I calculated the band gap and formation energy of 20 crystals of space group Pc with r2SCAN, using VASP 6.6.1, and put the results in the table below. The mean atomic mass column comes straight from the chemical formula, not from the calculations.

| crystal | band gap (eV) | formation energy (eV/atom) | mean atomic mass (u) |
|---|---|---|---|
| NaIn2AgSe4 | 0.91 | -0.758 | 84.55 |
| ZrWTe4 | 0.00 | -0.223 | 130.91 |
| HfTiSe4 | 0.48 | -1.204 | 90.37 |
| TaNbN2 | 0.63 | -1.333 | 75.47 |
| ScIn3O6 | 2.47 | -2.324 | 48.54 |
| HfWO4 | 0.00 | -2.785 | 71.05 |
| YIn3O6 | 2.46 | -2.341 | 52.94 |
| Li2AlGaSe4 | 2.98 | -1.173 | 53.31 |
| ZnCdSiGeO6 | 2.94 | -1.906 | 37.45 |
| GeSnO4 | 3.25 | -1.609 | 42.56 |
| Zn2SiGeP4 | 1.33 | -0.335 | 44.42 |
| PdPtSiGe | 0.00 | -0.515 | 100.55 |
| Si3Ge3Sn2 | 0.00 | 0.118 | 67.45 |
| Y3InO6 | 4.32 | -3.357 | 47.75 |
| TiWO4 | 0.00 | -2.565 | 49.28 |
| TaNbAsP | 0.00 | -0.872 | 94.94 |
| HfTa2NbV2C4 | 0.00 | -0.673 | 78.32 |
| Li2MgSnSe2S2 | 2.66 | -1.179 | 47.37 |
| Ga2Cu2Te3S | 0.37 | -0.403 | 85.17 |
| Li2ZnSnS4 | 2.77 | -1.070 | 40.78 |

The mean band gap is 2.80 eV among the 3 crystals that contain lithium, against 1.13 eV among those that don't. As a rough trend, the entries with a larger band gap have a lower mean atomic mass. One case that doesn't fit is NaIn2AgSe4 compared with TiWO4. The band gap of NaIn2AgSe4 is 0.91 eV and that of TiWO4 is 0.00 eV, but the mean atomic mass of NaIn2AgSe4 (84.55 u) is higher than the 49.28 u of TiWO4.